This table holds effective hole mass, effective electron mass and band gap of 6 crystals that contain hafnium. Each value is an RPBE result from VASP 6.6.1. Structures come from an earlier relaxation with PBEsol.

```
crystal                hole mass (mₑ)  electron mass (mₑ)  band gap (eV)
HfSi3C4 (P3m1)                  0.398               0.431           0.97
Hf4SeS7 (R3m)                   0.465               0.280           0.48
HfNiSi (half-Heusler)           0.682               0.628           0.71
HfSiGeSnO8 (Imm2)               1.560               0.313           2.09
LaScHf2O7 (C2)                  1.671               0.565           4.44
Hf2Sb2O7 (Fd-3m)                1.832               0.491           2.29
```

Crystals with a larger band gap mostly have a larger effective hole mass as well. Against the trend, HfSi3C4 has a larger band gap than Hf4SeS7, 0.97 eV against 0.48 eV, and an effective hole mass that is smaller, 0.398 mₑ against 0.465 mₑ. Hf2Sb2O7 has the largest effective hole mass in the table, 1.832 mₑ. HfSi3C4 has the smallest, 0.398 mₑ. Of the crystals listed, 3 contain oxygen. For them the effective hole mass averages 1.688 mₑ. The remaining crystals average 0.515 mₑ.

Usually, RPBE gives band gaps smaller than those measured.